The table gives basal-plane phonon-limited resistivity at 300 K, electron–phonon coupling constant and product of resistivity and mean free path for 18 crystals that contain iridium, calculated with r2SCAN in the unnamed plane-wave code. Unlike the other columns, mean atomic mass is taken from the formula, not calculated.

```
crystal,basal-plane phonon-limited resistivity at 300 K (μΩ cm),mean atomic mass (u),electron–phonon coupling λ,resistivity × mean free path (×10⁻¹⁶ Ω m²)
Pt3Ir (P4/mmm),12.01,194.4,0.60,4.77
PtIr (R-3m),9.41,193.7,0.50,4.30
TaCuIr2 (P4/mmm),10.33,157.2,0.14,26.57
IrRu (R-3m),6.53,146.6,0.55,4.00
IrRu (WC type),8.92,146.6,0.47,4.99
In3Ir2 (P-3m1),14.55,145.8,0.44,10.64
NbRhIr2 (P4/mmm),7.86,145.1,0.24,11.47
In2Ir (P4/mmm),10.85,140.6,0.22,16.64
AlGaIr2 (P4/mmm),7.86,120.3,0.17,20.28
NiIrGe (P4/nmm),75.30,107.8,0.74,10.54
Hf2Al3Ir (R-3m),27.98,105.0,0.37,14.55
Ga4CuIr (I422),34.73,89.1,1.09,10.67
Al2Ir (P4/mmm),6.63,82.1,0.44,11.99
Al2CuIr (P4/mmm),11.28,77.4,0.40,13.11
IrO2 (rutile),7.43,74.7,0.17,12.07
Al3NiIrRu (P4mm),7.46,72.2,0.16,15.49
Al3NiCuIr (P4mm),8.33,65.9,0.18,18.24
Al4CuIr (I422),16.55,60.6,0.55,12.00
```

Product of resistivity and mean free path and electron–phonon coupling constant tend to move in opposite directions in this table. An exception is Ga4CuIr. Its product of resistivity and mean free path, 10.67 ×10⁻¹⁶ Ω m², is larger than that of PtIr, 4.30 ×10⁻¹⁶ Ω m², but its electron–phonon coupling constant, 1.09, is larger than the 0.50 of PtIr. The largest product of resistivity and mean free path is that of TaCuIr2, at 26.57 ×10⁻¹⁶ Ω m², and the smallest is that of IrRu (R-3m), at 4.00 ×10⁻¹⁶ Ω m². The product of resistivity and mean free path averages 16.12 ×10⁻¹⁶ Ω m² among the 5 crystals that contain copper and 10.90 ×10⁻¹⁶ Ω m² among the rest. For In3Ir2 and Ga4CuIr the products of resistivity and mean free path are nearly equal, 10.64 ×10⁻¹⁶ Ω m² and 10.67 ×10⁻¹⁶ Ω m², while the electron–phonon coupling constants differ clearly, 0.44 and 1.09.